Change in volume per atom and distance to the site's neighbours computed for a set of point defects in crystals that contain zinc

The table lists the change in volume per atom and distance to the site's neighbours of 13 point defects in crystals that contain zinc, calculated with PET-OMat-S in UPET 0.3.1.

| crystal | crystal structure | defect | change in volume (%) | mean distance to neighbours (Å) |
|---|---|---|---|---|
| ZnS | wurtzite | 25% Ga | 6.05 | 2.53 |
| MgZn2O3 | Cm | 12.5% In | 3.98 | 2.14 |
| Mg2Zn3O5 | Cm | 25% Au | 3.26 | 2.31 |
| CdZnS2 | P3m1 | 16.7% As | 2.56 | 2.51 |
| Zn2GaCuS4 | I-42m | Sn-doped, cell of 32 atoms | 2.23 | 2.54 |
| Zn3SeS2 | P3m1 | I-doped, cell of 48 atoms | 1.34 | 2.78 |
| Mg4ZnO5 | R-3m | Ga-doped, cell of 40 atoms | 1.22 | 2.17 |
| Zn3HgS4 | Pm | As-doped, +2% biaxial strain in the (010) plane, cell of 32 atoms | 0.77 | 2.41 |
| MgZn2CdO4 | Pm | 12.5% N | 0.47 | 2.07 |
| Zn5HgSe3S3 | P3m1 | P-doped, cell of 36 atoms | 0.21 | 2.41 |
| Cu2ZnSnS4 | I-4 | Ru-doped, cell of 40 atoms | -0.03 | 2.26 |
| EuZn2Ge2 | P4/nmm | 12.5% Cu | -1.54 | 2.54 |
| ZnTe | P6_422 | 8.33% As | -1.94 | 2.46 |

- Within this table, the change in volume per atom cannot be read from the distance to the site's neighbours.
- ZnS with 25% Ga and EuZn2Ge2 with 12.5% Cu have nearly the same distance to the site's neighbours (2.53 Å and 2.54 Å) but clearly different changes in volume per atom (6.05 % and -1.54 %).
- The values of distance to the site's neighbours span from 2.78 Å for I-doped Zn3SeS2 down to 2.07 Å for MgZn2CdO4 with 12.5% N.